Calculations with PBE in VASP were carried out for 9 crystals of the Cu3Au type. The table gives the resulting density and volume per atom. The column for mean atomic mass is computed from the formula of each crystal and is independent of the method used. With PBE, calculated volumes are typically a little above the measured values, and densities correspondingly a little below them.

| crystal | density (g/cm³) | volume per atom (Å³) | mean atomic mass (u) |
|---|---|---|---|
| FeMo3 | 9.65 | 14.78 | 86 |
| AuOs3 | 21.20 | 15.03 | 192 |
| Al3Pd | 5.00 | 15.54 | 47 |
| BeAs3 | 5.60 | 17.33 | 58 |
| Mo3Bi | 11.59 | 17.79 | 124 |
| Mg3Te | 3.38 | 24.59 | 50 |
| RbAl3 | 2.67 | 25.91 | 42 |
| Y3Cl | 4.28 | 29.34 | 76 |
| K3Br | 1.57 | 52.05 | 49 |

There is a general tendency for the volume per atom to be smaller in crystals with a higher density. Not every pair follows the trend, however. Mo3Bi has a higher density than Al3Pd, with 11.59 g/cm³ compared with 5.00 g/cm³, but its volume per atom of 17.79 Å³ is larger than the 15.54 Å³ of Al3Pd. Although Mo3Bi has the larger volume per atom, it is the denser of the two because its atoms are heavier on average, at 124 u against 47 u for Al3Pd. Of the crystals in the table, K3Br has the largest volume per atom at 52.05 Å³, and FeMo3 the smallest at 14.78 Å³.